Net spin moment per atom and mean nearest-neighbour distance of films with (110) faces

Each row of the table is one of 12 films with (110) faces. The columns give the net spin moment per atom and mean nearest-neighbour distance. These are results of PBEsol calculations in VASP.

| crystal | crystal structure | film | net moment per atom (μB) | mean nearest-neighbour distance (Å) |
|---|---|---|---|---|
| Cs2NiO2(110) | I4/mmm | 12.3 Å | 0.400 | 2.2028 |
| AlCoCu(110) | half-Heusler | 5.8 Å | 0.235 | 2.3268 |
| Co(110) | fcc | 4.9 Å | 1.722 | 2.3632 |
| MnFeCo2(110) | – | 8 Å, Mn at the surface | 2.291 | 2.3766 |
| Co4Rh(110) | I4/m | 7.9 Å | 1.541 | 2.3852 |
| VFe(110) | CsCl type | 16.1 Å | 0.239 | 2.4150 |
| Co5Cu2(110) | – | 9 Å, Cu at the surface | 1.147 | 2.4276 |
| CoNiPt(110) | I4mm | 5.6 Å | 1.022 | 2.4346 |
| FeCo2Pt(110) | Pmmm | 6.3 Å | 1.678 | 2.4526 |
| MnRh(110) | – | 8 Å, Mn at the surface | 1.997 | 2.5264 |
| CoNiPt2(110) | Pmmm | 4.3 Å | 0.864 | 2.5304 |
| FeW3(110) | Fm-3m | 8.7 Å | 0.407 | 2.5915 |

For these crystals, knowing the net spin moment per atom does not help to guess the mean nearest-neighbour distance. The net spin moment per atom ranges from 0.235 μB for AlCoCu(110) to 2.291 μB for MnFeCo2(110).